The table below lists the lattice parameter a and band gap I have calculated so far for 8 crystals with the zinc-blende structure, using r2SCAN+D3(BJ) in VASP. The mean atomic mass column is taken from the formulas and not from any of the runs.

```
crystal  a (Å)  mean atomic mass (u)  band gap (eV)
HgTe      6.54                164.09           0.00
HgI       7.17                163.75           0.00
LuS       5.90                103.52           0.00
AsTe      6.54                101.26           0.00
GaTe      6.51                 98.66           0.00
AlIn      6.24                 70.90           0.00
YCl       6.18                 62.18           0.00
GaN       4.49                 41.87           2.18
```

Broadly, a crystal with a higher mean atomic mass also has a larger lattice parameter a in these results. The trend does not hold for LuS and GaTe. Although the mean atomic mass of LuS is higher (103.52 u compared with 98.66 u), its lattice parameter a of 5.90 Å is smaller than the 6.51 Å of GaTe. HgI comes out with the largest lattice parameter a in the table, 7.17 Å, while the smallest lattice parameter a, 4.49 Å, belongs to GaN.